For 6 point defects in crystals that contain tin, the gap between filled and empty levels and maximum atomic spin moment were calculated at the mBJ level using VASP. The results are collected in the following table. All structures had been relaxed with r2SCAN before these calculations were made.

\begin{tabular}{lrrrr}
\hline
crystal & crystal structure & defect & gap between filled and empty levels (eV) & max. spin moment of an atom (μB) \\
\hline
Si6Ge5Sn & P3m1 & Si vacancy (site 2 of 6), cell of 35 atoms & 0.000 & 0.00 \\
Sn3N4 & Fd-3m & In-doped, cell of 28 atoms & 0.000 & 0.13 \\
Si2GeSnO8 & P1 & B-doped, cell of 24 atoms & 3.146 & 0.76 \\
SnSiO4 & Pc & 6.25\% N & 4.891 & 0.61 \\
Ge2SnN4 & Cc & 12.5\% Fe & 1.190 & 3.83 \\
Mg2Sn3O8 & P6\_3mc & Li-doped, cell of 26 atoms & 0.000 & 0.16 \\
\hline
\end{tabular}

The gap between filled and empty levels and the maximum atomic spin moment tend to rise together: where the gap between filled and empty levels is larger, the maximum atomic spin moment is usually larger too. Compare SnSiO4 with 6.25% N and Ge2SnN4 with 12.5% Fe: the gap between filled and empty levels is 4.891 eV for SnSiO4 with 6.25% N and 1.190 eV for Ge2SnN4 with 12.5% Fe, so SnSiO4 with 6.25% N has the larger gap between filled and empty levels. Its maximum atomic spin moment, however, is smaller: 0.61 μB against 3.83 μB. The mean gap between filled and empty levels is 2.679 eV over the 3 crystals that contain oxygen and 0.397 eV over the rest.